# The lattice parameter a and density of crystals of space group Pm-3n

The table lists the calculated lattice parameter a and density of 11 crystals of space group Pm-3n, obtained at the PET-OMAD-S level with UPET 0.3.1.

| crystal | a (Å) | density (g/cm³) |
|---|---|---|
| Cr3Os | 4.5903 | 11.9 |
| Cr3Ir | 4.5913 | 11.9 |
| V3As | 4.6766 | 7.4 |
| AlRu3 | 4.7844 | 10.0 |
| OsMo3 | 4.9418 | 13.2 |
| Ti3Pt | 4.9794 | 9.1 |
| PtW3 | 4.9862 | 20.0 |
| Ta3Au | 5.1761 | 17.7 |
| Ta3Pb | 5.3034 | 16.7 |
| Zr3Al | 5.4778 | 6.1 |
| Na | 6.6381 | 1.0 |

The largest lattice parameter a belonged to Na (6.6381 Å), the smallest to Cr3Os (4.5903 Å). No clear link between the lattice parameter a and the density emerged from these values. Ti3Pt and PtW3 matched closely in lattice parameter a, with 4.9794 Å and 4.9862 Å, while their densities of 9.1 g/cm³ and 20.0 g/cm³ were clearly apart.